Computed values of minimum optical phonon frequency and volume per atom for crystals that contain iodine

For 11 crystals that contain iodine, the minimum optical phonon frequency and volume per atom were calculated with PBE+D3(BJ), using VASP 6.6.1. The results are given in the table below.

| crystal | structure | min. optical phonon at Γ (cm⁻¹) | volume per atom (Å³) |
|---|---|---|---|
| As2IBrO2 | P4mm | -149.4 | 18.831 |
| CaI2 | P6_3mc | 19.1 | 39.495 |
| Bi2Te2ICl | P3m1 | 20.0 | 34.785 |
| GaCuI4 | C2/m | 34.2 | 30.542 |
| Cd2I3Cl | R-3m | 37.3 | 33.542 |
| BiSbI3Cl3 | P3 | 39.4 | 35.991 |
| CaCdI4 | P2/m | 40.8 | 37.352 |
| BeI2 | Ibam | 44.4 | 33.191 |
| LuIO | P4/nmm | 52.8 | 22.095 |
| BaI2 | CdI2 type | 69.2 | 50.181 |
| MgIBr | P3m1 | 78.4 | 29.891 |

The volume per atom is largest for BaI2, at 50.181 Å³, and smallest for As2IBrO2, at 18.831 Å³. The minimum optical phonon frequency and the volume per atom show no clear relation in this table. A remark on the table: any negative phonon frequency represents an imaginary one. The structure in question is therefore not stable as given.